Take 6 crystals that contain platinum. Their density and mean nearest-neighbour distance were worked out with optB88-vdW in CP2K 2026.2, and that is what the table shows. Keep in mind that the mean atomic mass is fixed by the formula and isn't calculated.

| crystal | structure | density (g/cm³) | mean atomic mass (u) | mean nearest-neighbour distance (Å) |
|---|---|---|---|---|
| PtS2 | P6_3/mmc | 7.62 | 86 | 2.47 |
| Li2Pt | P6_3/mmc | 8.42 | 70 | 2.51 |
| LuPtSb | half-Heusler | 11.54 | 164 | 2.84 |
| NiPtRu2 | P3m1 | 13.75 | 114 | 2.59 |
| PtTeS | F-43m | 7.64 | 118 | 2.53 |
| PtMoS4 | P-3m1 | 6.09 | 70 | 2.43 |

There is a tendency here: where the density is higher, the mean nearest-neighbour distance is usually larger too. Compare Li2Pt with PtTeS. The density is higher for Li2Pt (8.42 g/cm³ against 7.64 g/cm³), but the mean nearest-neighbour distance of Li2Pt is smaller (2.51 Å against 2.53 Å). If you run down the column, LuPtSb has the largest mean nearest-neighbour distance at 2.84 Å, and PtMoS4 has the smallest at 2.43 Å.